This table holds substitution energy and distance to the site's neighbours of 9 tantalum-doped crystals that contain sulfur, each computed with PBE+D3(BJ) using the unnamed plane-wave code.

| crystal | crystal structure | defect | substitution energy (eV) | mean distance to neighbours (Å) |
|---|---|---|---|---|
| HfNbSnS6 | P3m1 | Ta-doped, cell of 36 atoms | 1.71 | 2.4740 |
| HfNbS4 | P-3m1 | Ta-doped, cell of 24 atoms | -0.09 | 2.4833 |
| W2MoS6 | Cm | Ta-doped, cell of 36 atoms | -0.62 | 2.4395 |
| Mo4Te3S5 | P3m1 | Ta-doped, cell of 48 atoms | -0.06 | 2.7358 |
| VWS4 | P-6m2 | Ta-doped, cell of 24 atoms | -0.51 | 2.4348 |
| W4Te3S5 | Cm | Ta-doped, cell of 24 atoms | -0.95 | 2.5023 |
| Nb2WMoS8 | Pmm2 | Ta-doped, cell of 48 atoms | -0.55 | 2.4538 |
| NbMoS4 | P-6m2 | Ta-doped, cell of 24 atoms | -0.04 | 2.4465 |
| WMoSe2S2 | P3m1 | Ta-doped, cell of 24 atoms | -0.67 | 2.4969 |

The distance to the site's neighbours and the substitution energy show no clear relation in this table. For Ta-doped HfNbSnS6 and Ta-doped HfNbS4 the distance to the site's neighbours is close, 2.4740 Å against 2.4833 Å, while the substitution energy clearly differs, 1.71 eV against -0.09 eV. The distance to the site's neighbours ranges from 2.4348 Å for Ta-doped VWS4 to 2.7358 Å for Ta-doped Mo4Te3S5. For each defect: neutral charge, atoms added or removed via the pure elements.